### Calculated net spin moments per atom for crystals that contain selenium

For this exercise we calculated the net spin moments per atom of 13 crystals that contain selenium with optB88-vdW, using SIESTA, and collected the results in the table. Keep in mind that the geometries come from a PBE+D3(BJ) relaxation carried out beforehand. Unlike the other values, the mean atomic mass needs no calculation beyond the formula.

```
crystal	structure	mean atomic mass (u)	net moment per atom (μB)
TiVSe2S2	P3m1	53	0.14
VMoSe2S2	P3m1	61	0.13
V2W2SeS7	Pm	64	0.10
VInSe2S2	P-6m2	65	0.09
VWSeS3	P3m1	68	0.10
YVSe4	P-6m2	76	0.16
VSbSe4	P-6m2	81	0.16
Fe4Te3Se	P4mm	86	1.00
VBiSe4	P-6m2	96	0.17
Nb2Mo2Te3Se5	P3m1	96	0.00
VInTe2Se2	P-6m2	96	0.20
HfTaVSe6	P3m1	98	0.12
Re3WSe4S4	P-6m2	99	0.00
```

The mean atomic mass does not follow the net spin moment per atom in any recognisable way in this set. The 3 crystals that contain tellurium have a mean net spin moment per atom of 0.40 μB, the others one of 0.12 μB.